Density and volume per atom of crystals that contain silver, calculated

The table below lists density and volume per atom for 9 crystals that contain silver. All values were calculated with MACE-MPA-0 in MACE.

| crystal | density (g/cm³) | volume per atom (Å³) |
|---|---|---|
| Cs2AgBiBr6 (Fm-3m) | 4.6 | 38.3 |
| AgP3 (Cu3Au type) | 5.2 | 16.1 |
| ScAgSe2 (R-3m) | 5.7 | 22.6 |
| InAg5PO6 (P312) | 7.5 | 13.2 |
| Cu7Ag (P-6m2) | 8.9 | 12.9 |
| InAg3 (Cu3Au type) | 9.6 | 19.0 |
| Ag3Pd3Sn2 (R3m) | 10.3 | 17.8 |
| InAgPdRe (F-43m) | 12.5 | 17.1 |
| Hf6AgBi2 (P-62m) | 13.2 | 22.3 |

In this table the volume per atom and the density show no clear relation. Density follows from two numbers: mean atomic mass and volume per atom. Divide the first by the second. If mass is in u and volume in Å³, a factor of 1.6605 gives g/cm³.